### Data: density of states near the Fermi level and work function of films with (0001) faces

Calculated density of states near the Fermi level and work function of 16 films with (0001) faces are given below. Method: r2SCAN. Program: VASP. The calculations use structures relaxed earlier with PBE.

| crystal | crystal structure | film | DOS within 0.2 eV of the Fermi level (states/eV per atom) | work function (eV) |
|---|---|---|---|---|
| Al3Ni2(0001) | P-3m1 | 14.7 Å | 0.2 | 4.4 |
| Ag(0001) | hcp | 9.6 Å | 0.3 | 4.4 |
| Ag3As(0001) | P6_3/mmc | 7.2 Å | 0.3 | 4.7 |
| LiZn3(0001) | P6_3/mmc | 4.4 Å | 0.4 | 3.8 |
| Li3Al2(0001) | R-3m | 4.7 Å | 0.6 | 2.8 |
| TaGe2(0001) | P6_222 | 11.3 Å | 0.6 | 4.4 |
| NbGe2(0001) | P6_222 | 9.1 Å | 0.8 | 4.3 |
| Nb3Te4(0001) | P6_3/m | 9.1 Å | 0.9 | 4.5 |
| Ir(0001) | hcp | 11.1 Å | 1.1 | 5.6 |
| RhRu(0001) | – | 9 Å, Rh at the surface | 1.2 | 5.1 |
| Ru(0001) | – | 9 Å, Ru at the surface | 1.2 | 5.0 |
| Zr(0001) | hcp | 10.3 Å | 1.5 | 4.3 |
| ZrTa(0001) | – | 8 Å, Ta at the surface | 1.6 | 4.3 |
| Ti(0001) | hcp | 4.6 Å | 2.0 | 4.3 |
| LuHf(0001) | – | 11 Å, Hf at the surface | 2.2 | 4.0 |
| Lu(0001) | hcp | 10.9 Å | 2.3 | 3.4 |

Density of states near the Fermi level and work function show no clear relation in this table. Work function ranges from 2.8 eV for Li3Al2(0001) to 5.6 eV for Ir(0001).